Calculated band gaps for crystals that contain chlorine

The band gaps given here for 8 crystals that contain chlorine are results of PBE calculations carried out with ABINIT 10.8.3. The calculations were based on structures previously relaxed with PBEsol. The mean atomic mass is not a calculated result but follows from the formula.

```
crystal	structure	band gap (eV)	mean atomic mass (u)
Na6BrClO2	Fm-3m	2.070	29
Ca2PdCl2O2	I4/mmm	0.000	41
Sc2Br3Cl3	Pm	2.400	54
Ag5PS4Cl2	Amm2	1.448	64
Y2Br3Cl3	Pm	3.330	65
Cs4HfTiCl12	R-3m	2.403	66
La2Br3Cl3	Pm	3.451	78
PbCl2	rutile	3.014	93
```

Where the mean atomic mass is higher, the band gap is usually larger too. Ca2PdCl2O2 does not follow this tendency. Compared with Na6BrClO2, it has the higher mean atomic mass (41 u against 29 u), but the smaller band gap (0.000 eV against 2.070 eV). For Ag5PS4Cl2 and Y2Br3Cl3, the mean atomic mass is almost the same (64 u, 65 u), whereas the band gap is clearly different (1.448 eV, 3.330 eV).

Calculations of this kind do not establish that every crystal listed can be synthesised, and some are known only as hypothetical structures.